Crystals of space group Pmm2 that contain sulfur, calculated Poisson's ratio, bulk modulus, Debye temperature and density

Below are the calculated Poisson's ratio, bulk modulus, Debye temperature and density of 15 crystals of space group Pmm2 that contain sulfur. All values were obtained with Stillinger-Weber in LAMMPS.

```json
[
  {"crystal": "Zn2Cd2SeS3", "Poisson's ratio": 0.296, "bulk modulus (GPa)": 70.17, "elastic Debye temperature (K)": 307.2, "density (g/cm³)": 4.804},
  {"crystal": "Zn4TeSeS2", "Poisson's ratio": 0.345, "bulk modulus (GPa)": 86.67, "elastic Debye temperature (K)": 293.3, "density (g/cm³)": 4.836},
  {"crystal": "Zn6Te2SeS3", "Poisson's ratio": 0.342, "bulk modulus (GPa)": 88.09, "elastic Debye temperature (K)": 295.3, "density (g/cm³)": 4.883},
  {"crystal": "ZnCdSeS", "Poisson's ratio": 0.275, "bulk modulus (GPa)": 68.81, "elastic Debye temperature (K)": 309.8, "density (g/cm³)": 5.049},
  {"crystal": "Zn3CdTe3S", "Poisson's ratio": 0.328, "bulk modulus (GPa)": 65.94, "elastic Debye temperature (K)": 239.6, "density (g/cm³)": 5.497},
  {"crystal": "Cd3TeSeS", "Poisson's ratio": 0.265, "bulk modulus (GPa)": 51.06, "elastic Debye temperature (K)": 244.8, "density (g/cm³)": 5.567},
  {"crystal": "ZnCd3Te2SeS", "Poisson's ratio": 0.286, "bulk modulus (GPa)": 53.25, "elastic Debye temperature (K)": 237.0, "density (g/cm³)": 5.589},
  {"crystal": "Zn3HgSe2S2", "Poisson's ratio": 0.324, "bulk modulus (GPa)": 76.08, "elastic Debye temperature (K)": 270.9, "density (g/cm³)": 5.678},
  {"crystal": "Cd4Te3S", "Poisson's ratio": 0.287, "bulk modulus (GPa)": 46.12, "elastic Debye temperature (K)": 210.6, "density (g/cm³)": 5.705},
  {"crystal": "Zn2Hg2SeS3", "Poisson's ratio": 0.352, "bulk modulus (GPa)": 70.15, "elastic Debye temperature (K)": 223.5, "density (g/cm³)": 6.347},
  {"crystal": "ZnCdHg2SeS3", "Poisson's ratio": 0.334, "bulk modulus (GPa)": 63.52, "elastic Debye temperature (K)": 221.1, "density (g/cm³)": 6.449},
  {"crystal": "Zn2Hg2Te3S", "Poisson's ratio": 0.349, "bulk modulus (GPa)": 56.54, "elastic Debye temperature (K)": 181.6, "density (g/cm³)": 6.907},
  {"crystal": "ZnHg3Te3S", "Poisson's ratio": 0.346, "bulk modulus (GPa)": 49.53, "elastic Debye temperature (K)": 162.0, "density (g/cm³)": 7.487},
  {"crystal": "Hg4SeS3", "Poisson's ratio": 0.341, "bulk modulus (GPa)": 63.82, "elastic Debye temperature (K)": 192.3, "density (g/cm³)": 7.853},
  {"crystal": "Hg8Te6SeS", "Poisson's ratio": 0.351, "bulk modulus (GPa)": 45.08, "elastic Debye temperature (K)": 143.5, "density (g/cm³)": 8.111}
]
```

The Debye temperature is mostly lower where the density is higher, though not in every case. The tendency does not hold for ZnCdSeS and Zn4TeSeS2. Although ZnCdSeS has the higher density, 5.049 g/cm³ compared with 4.836 g/cm³, its Debye temperature of 309.8 K is higher than the 293.3 K of Zn4TeSeS2. For the 7 crystals that contain mercury, the mean density is 6.976 g/cm³. For the remaining crystals it is 5.241 g/cm³. The density ranges from 4.804 g/cm³ for Zn2Cd2SeS3 to 8.111 g/cm³ for Hg8Te6SeS.

Some of these crystals exist only on paper, and calculations of this type do not tell whether all of them can be made.